For 9 films that contain tungsten, the mean nearest-neighbour distance and work function were calculated with r2SCAN using the unnamed code, and the results are given below.

| crystal | crystal structure | film | mean nearest-neighbour distance (Å) | work function (eV) |
|---|---|---|---|---|
| W4Mo3(110) | I4/mmm | 6.7 Å | 2.67 | 4.79 |
| Nb4WMo5(110) | P4/mmm | 9.0 Å | 2.70 | 4.43 |
| Ta3NbW5(100) | – | 10 Å, Ta at the surface | 2.71 | 4.24 |
| Ir3W(10-11) | P6_3/mmc | 6.4 Å | 2.61 | 4.90 |
| W3Mo2(010) | Fmmm | 8.9 Å | 2.67 | 4.80 |
| Al5W(10-10) | P6_322 | 12.8 Å | 2.68 | 4.15 |
| NbW8(100) | I4/mmm | 14.3 Å | 2.69 | 4.35 |
| TiWO4(100) | P-42_1m | 9.6 Å | 1.89 | 4.93 |
| TaWSi2As2(010) | – | 8 Å, As at the surface | 2.60 | 4.83 |

The mean nearest-neighbour distance and the work function largely run in opposite directions: the larger the work function, the smaller the mean nearest-neighbour distance in most cases. An exception to this tendency is Nb4WMo5(110): its work function is larger than that of Al5W(10-10) (4.43 eV against 4.15 eV), yet its mean nearest-neighbour distance is larger (2.70 Å against 2.68 Å).

Although the work function is almost equal for Ir3W(10-11) and TiWO4(100), at 4.90 eV and 4.93 eV, the mean nearest-neighbour distance differs markedly: 2.61 Å for Ir3W(10-11) against 1.89 Å for TiWO4(100). The mean nearest-neighbour distance ranges from 1.89 Å for TiWO4(100) to 2.71 Å for Ta3NbW5(100).